# Worked example with films that contain selenium: work function and density of states near the Fermi level

Below you will find 9 films that contain selenium. Their work function and density of states near the Fermi level were calculated with r2SCAN, and GPAW 26.7.0 was the program used. One detail to keep in mind is that the crystal structures were relaxed with PBEsol before these calculations were made.

| crystal | crystal structure | film | work function (eV) | DOS within 0.2 eV of the Fermi level (states/eV per atom) |
|---|---|---|---|---|
| PtTeSe(11-20) | P3m1 | 5.9 Å | 5.15 | 0.299 |
| Te5Se2(0001) | – | 14 Å, Se at the surface | 5.12 | 0.334 |
| YSe(001) | rock salt | 8.5 Å | 2.42 | 0.353 |
| Ta4GaSe8(001) | F-43m | 15.5 Å | 4.70 | 0.355 |
| TlCu2Se2(101) | I4/mmm | 11.0 Å | 5.35 | 0.426 |
| ScPb2Se3(001) | – | 8 Å, Pb at the surface | 3.12 | 0.518 |
| CuSe2(001) | Pa-3 | 12.1 Å | 5.12 | 0.562 |
| Cu3Se2(100) | P-42_1m | 9.4 Å | 5.66 | 0.677 |
| Ta2Se(100) | P4/nmm | 6.7 Å | 3.97 | 0.802 |

The largest work function belongs to Cu3Se2(100), at 5.66 eV. At the other end sits YSe(001), whose work function of 2.42 eV is the smallest in the table. Within this table, knowing the work function of a crystal does not help to predict its density of states near the Fermi level in any clear way. Compare PtTeSe(11-20) and CuSe2(001): their work function is nearly the same (5.15 eV and 5.12 eV), but their density of states near the Fermi level differs clearly (0.299 states/eV per atom and 0.562 states/eV per atom).